For 15 crystals that contain caesium, the table gives the band gaps as calculated with PBE. The calculations were run in FLEUR MaX-R8.1. Before these calculations, the structures had been relaxed with r2SCAN. The mean atomic mass needs no calculation of this kind, since it follows from the formula of each crystal.

```
crystal            structure  band gap (eV)  mean atomic mass (u)
CsAu               CsCl type           1.00                164.94
CsRbAu2               P4/mmm           0.37                153.08
CsSnI3      cubic perovskite           0.38                126.46
CsPbIBr2              P4/mmm           1.46                125.36
CsHgIBr2              P4/mmm           0.00                124.04
CsPbBr3                 Pnma           2.88                115.96
CsHgBr3     cubic perovskite           0.00                114.64
CsGeI2Br              P4/mmm           0.48                107.85
CsBr               CsCl type           4.42                106.41
CsBr               rock salt           4.34                106.41
Cs2AgSbBr6             Fm-3m           0.81                 97.49
CsCl               rock salt           4.93                 84.18
CsCaBr3     cubic perovskite           4.47                 82.54
CsMgBr3                 R-3m           3.73                 79.39
CsMgCl3                 R-3m           5.03                 52.71
```

Taking the 4 crystals that contain iodine on their own, their band gap averages 0.58 eV, against 2.91 eV for the rest. On the whole, the mean atomic mass tends to be lower where the band gap is larger. This does not hold for CsAu and CsHgBr3. Although CsAu has a larger band gap, 1.00 eV against 0.00 eV, its mean atomic mass of 164.94 u is higher than the 114.64 u of CsHgBr3. CsPbIBr2 and CsGeI2Br go against the tendency as well: CsPbIBr2 has the larger band gap (1.46 eV against 0.48 eV), yet its mean atomic mass of 125.36 u is higher than the 107.85 u of CsGeI2Br.